Crystals that contain selenium: calculated elastic constant C13, Young's modulus and Poisson's ratio

For 10 crystals that contain selenium I computed elastic constant C13, Young's modulus and Poisson's ratio at the PET-OMAD-S level in UPET 0.3.1. The table gives the values.

| crystal | structure | C13 (GPa) | Young's modulus (GPa) | Poisson's ratio |
|---|---|---|---|---|
| BaCu2Se2 | I4/mmm | 45.14 | 62.88 | 0.32 |
| ScAlGaInSe6 | R3 | 48.52 | 62.56 | 0.35 |
| MgGeSe3 | R-3 | 40.50 | 58.89 | 0.34 |
| HgSnTeSe | P4/mmm | 30.35 | 53.61 | 0.33 |
| Mg3Zn3Se5S | P3m1 | 35.49 | 48.31 | 0.35 |
| Mg2Zn3Te3Se2 | R3m | 29.76 | 47.76 | 0.33 |
| GaAgSiSe4 | I-4 | 32.20 | 45.11 | 0.29 |
| In2CdSe4 | I-4 | 23.07 | 40.55 | 0.26 |
| TlAgSe2 | I-42d | 42.79 | 38.47 | 0.37 |
| KLiSe | P4/nmm | 16.54 | 38.18 | 0.24 |

Sorting by elastic constant C13 shows a tendency: the crystals with a higher elastic constant C13 mostly have a higher Poisson's ratio. An exception is BaCu2Se2: its elastic constant C13 (45.14 GPa) is higher than that of Mg3Zn3Se5S (35.49 GPa), yet its Poisson's ratio (0.32) is lower than that of Mg3Zn3Se5S (0.35). I record a further deviation for GaAgSiSe4 relative to Mg2Zn3Te3Se2: the elastic constant C13 of GaAgSiSe4 (32.20 GPa) is higher than that of Mg2Zn3Te3Se2 (29.76 GPa), whereas the Poisson's ratio of GaAgSiSe4 (0.29) is lower than that of Mg2Zn3Te3Se2 (0.33). Of all the crystals, TlAgSe2 has the highest Poisson's ratio, at 0.37, and KLiSe has the lowest, at 0.24.